**Crystals that contain nitrogen: band gap and mean nearest-neighbour distance**

Below are band gap and mean nearest-neighbour distance for 10 crystals that contain nitrogen. All values come from PBEsol calculations run in VASP.

```
crystal           band gap (eV)  mean nearest-neighbour distance (Å)
HfWN2O2 (C2/m)             1.11                                1.934
Al3GaPN3 (Cm)              0.24                                1.961
Sc3In2As3N8 (Pm)           0.49                                1.973
Al3In5N8 (Cmm2)            0.63                                2.015
YGaN2 (I4_1/amd)           1.54                                2.042
NbWCN (P-6m2)              0.00                                2.075
TaCrN2 (Pmm2)              0.00                                2.111
WMo7N8 (P-6m2)             0.00                                2.145
ZrTiNbN3 (Imm2)            0.00                                2.156
ZrNb6N7 (R-3m)             0.00                                2.194
```

Crystals that contain niobium, 3 in number, average 0.00 eV in band gap, compared with 0.57 eV for the rest. Crystals with larger band gaps mostly have smaller mean nearest-neighbour distances. YGaN2 and Al3GaPN3 go against this. YGaN2 has the larger band gap (1.54 eV against 0.24 eV), yet its mean nearest-neighbour distance, 2.042 Å, is larger than that of Al3GaPN3, 1.961 Å.

Measured band gaps are usually larger than those calculated with PBEsol.